# Calculated shear modulus and lattice parameter a of crystals of space group P3_121

Below are the shear modulus and lattice parameter a of 6 crystals of space group P3_121. All values come from PET-OMAD-S calculations run in UPET 0.3.1.

```
crystal  shear modulus (GPa)   a (Å)
BeH2                      24  4.1057
Te                        27  4.3427
HgTe                      13  4.5056
BeF2                      22  4.7590
SiO2                      40  4.9575
BeCl2                     14  5.7256
```

No clear connection between the lattice parameter a and the shear modulus appears in these data. Of all entries, SiO2 has the highest shear modulus (40 GPa) and HgTe the lowest (13 GPa).